Point defects in crystals that contain aluminium: outward shift of the neighbours and defect formation energy

Here is what I got for 10 point defects in crystals that contain aluminium. The table lists their outward shift of the neighbours and defect formation energy, all calculated with PET-OMat-S in UPET 0.3.1.

```
crystal    crystal structure                                                      defect  mean outward shift of neighbours (Å)  defect formation energy (eV)
Ga3AlN4                P-43m                         Al-on-Ga antisite, cell of 32 atoms                                  -0.1                         -1.85
Al3Rh             Cu3Au type                                Al vacancy, cell of 31 atoms                                   0.0                         -0.26
Al2NiAgRu               I4mm                         Ni-on-Ru antisite, cell of 25 atoms                                   0.0                         -0.34
Al3CoPtRh               P4mm                         Rh-on-Pt antisite, cell of 24 atoms                                   0.0                         -0.29
AlP              zinc blende                          P-on-Al antisite, cell of 54 atoms                                   0.0                          1.47
TiAl                 WC type                         Al-on-Ti antisite, cell of 36 atoms                                   0.0                         -0.92
ScAlN2                 P-6m2                                Sc vacancy, cell of 47 atoms                                   0.0                          8.62
GaAlP2                   R3m  Al-on-P antisite (next to 1 Al and 3 Ga), cell of 28 atoms                                   0.1                          3.19
Al2InAs2P               P3m1                          In-on-P antisite, cell of 54 atoms                                   0.2                          2.99
ScAl2BiO6                 R3                                Sc vacancy, cell of 39 atoms                                   0.2                         10.53
```

As a rough trend, the entries with a larger outward shift of the neighbours also have a higher defect formation energy. It doesn't hold for every pair. For the In-on-P antisite in Al2InAs2P I get an outward shift of the neighbours of 0.2 Å and a defect formation energy of 2.99 eV, for the Sc vacancy in ScAlN2 an outward shift of the neighbours of 0.0 Å and a defect formation energy of 8.62 eV, so the In-on-P antisite in Al2InAs2P has the larger outward shift of the neighbours but its defect formation energy is lower.

These are neutral defects. Their energies are for atoms exchanged with the pure elements.